## Computed minimum optical phonon frequency, maximum zone-centre phonon frequency without LO shift, shear modulus and transverse speed of sound across crystals that contain nitrogen

Using SIESTA and revPBE, we calculated the minimum optical phonon frequency, maximum zone-centre phonon frequency without LO shift, shear modulus and transverse speed of sound of 13 crystals that contain nitrogen, and the table that follows lists them for each crystal.

| crystal | structure | min. optical phonon at Γ (cm⁻¹) | max. phonon at Γ, no LO shift (cm⁻¹) | shear modulus (GPa) | transverse speed of sound (km/s) |
|---|---|---|---|---|---|
| TiMoN2 | P-3m1 | 218.10 | 581.45 | 206.81 | 5.395 |
| AlMoN2 | P-3m1 | 217.21 | 693.48 | 196.90 | 5.451 |
| ZrHfN2 | P4/mmm | 170.82 | 489.34 | 144.45 | 3.765 |
| Zr4HfN5 | I4/m | 124.72 | 485.51 | 143.60 | 4.156 |
| YSc2N3 | P-3m1 | 140.48 | 595.50 | 132.29 | 5.261 |
| RuMoN2 | P-3m1 | −126.02 | 513.27 | 104.68 | 3.371 |
| InBN2 | P-4m2 | 239.11 | 864.94 | 104.19 | 4.126 |
| ZnSiN2 | P3m1 | 157.79 | 986.42 | 84.60 | 4.290 |
| YIn2N3 | P-3m1 | 91.16 | 536.40 | 81.60 | 3.379 |
| InAlN2 | P-4m2 | 194.60 | 607.24 | 71.69 | 3.688 |
| Al3P2N | P3m1 | 94.94 | 644.13 | 49.06 | 4.446 |
| YAlN2 | P3m1 | 170.05 | 689.45 | 44.07 | 3.292 |
| ScInN2 | P-4m2 | 158.21 | 560.80 | 43.64 | 2.968 |

The shear modulus ranges from 43.64 GPa for ScInN2 up to 206.81 GPa for TiMoN2. On the whole, the shear modulus rises along with the transverse speed of sound: where the transverse speed of sound is higher, the shear modulus is usually higher too. Contrary to this tendency, Al3P2N has a higher transverse speed of sound than RuMoN2 (4.446 km/s against 3.371 km/s), while its shear modulus is lower (49.06 GPa against 104.68 GPa). The 3 crystals that contain molybdenum have a mean shear modulus of 169.46 GPa, while the others average 89.92 GPa. When you look through the phonon frequencies in the table, keep in mind that a negative value stands for an imaginary frequency, so any such value shows that the structure is not stable in this form.